## Calculated mean nearest-neighbour distance and formation energy for crystals that contain tungsten

The table below lists mean nearest-neighbour distance and formation energy for 9 crystals that contain tungsten. All values are calculated, using PET-OMat-S+D3(BJ) in UPET.

| crystal | structure | mean nearest-neighbour distance (Å) | formation energy (eV/atom) |
|---|---|---|---|
| WMoS4 | Pmmn | 2.40 | -0.981 |
| W2SeS3 | P2/m | 2.43 | -0.853 |
| W3MoSe4S4 | Pm | 2.45 | -0.780 |
| ZrAg2WS4 | P3m1 | 2.47 | -0.709 |
| W2Se3S | Pmn2_1 | 2.49 | -0.654 |
| W2Se3S | Pmm2 | 2.49 | -0.653 |
| W2Se3S | P-3m1 | 2.49 | -0.649 |
| WMoSe4 | Pmma | 2.53 | -0.619 |
| WTeSe | Pm | 2.60 | -0.302 |

Crystals with a larger mean nearest-neighbour distance mostly have a higher formation energy as well. It's a tendency, not a rule. The highest formation energy in the table belongs to WTeSe (-0.302 eV/atom). The lowest belongs to WMoS4 (-0.981 eV/atom).